# Calculated ionisation energy and minimum direct gap for sheets that contain bismuth

The table lists ionisation energy and minimum direct gap for 9 sheets that contain bismuth. All values were calculated with PBE+D3 in GPAW. Structure relaxation was done separately, with PBE+D3(BJ).

```
crystal              form  ionisation energy (eV)  minimum direct gap (eV)
BiSbTe3          3 layers                   4.509                     0.39
BiSb3Te6         2 layers                   4.726                     0.45
Bi2Se3           2 layers                   5.563                     0.51
BiSb3Te5Se   single layer                   4.959                     0.97
Bi2Sb2Te5Se  single layer                   4.954                     1.12
Bi3SbTe6     single layer                   5.042                     1.20
BiSbTeSe2    single layer                   5.401                     1.21
BiSbI6       single layer                   6.201                     2.47
LiBiCl4          3 layers                   7.193                     2.99
```

- Crystals with a larger minimum direct gap mostly have a higher ionisation energy as well. The trend is not strict.
- Not every crystal fits. Bi2Sb2Te5Se has a larger minimum direct gap than Bi2Se3 (1.12 eV against 0.51 eV), but a lower ionisation energy (4.954 eV against 5.563 eV).
- Compare the two ends. LiBiCl4 shows the highest ionisation energy, 7.193 eV. BiSbTe3 shows the lowest ionisation energy, 4.509 eV.
- The 6 crystals that contain tellurium have a mean ionisation energy of 4.932 eV. The others average 6.319 eV.